This table presents the volume per atom and maximum atomic spin moment of 8 crystals of space group Cmcm. The values were computed with PBE using the unnamed code.

```
crystal	volume per atom (Å³)	max. spin moment of an atom (μB)
Mn4O5	10.4	4.011
Fe4O5	10.1	3.600
NaFeF3	12.3	3.410
VPO4	11.1	1.505
RbKNiO2	22.3	1.182
Na2FeO4	14.2	1.180
Fe2NiB3	7.9	0.749
NiAgO2	11.7	0.679
```

At the upper end of the range of volumes per atom stands RbKNiO2 with 22.3 Å³, and at the lower end Fe2NiB3 with 7.9 Å³. The values of the maximum atomic spin moment and the volume per atom vary independently of each other in this table, as far as can be seen.

The densities here are likely slightly too low, since PBE usually gives volumes a little larger than measured.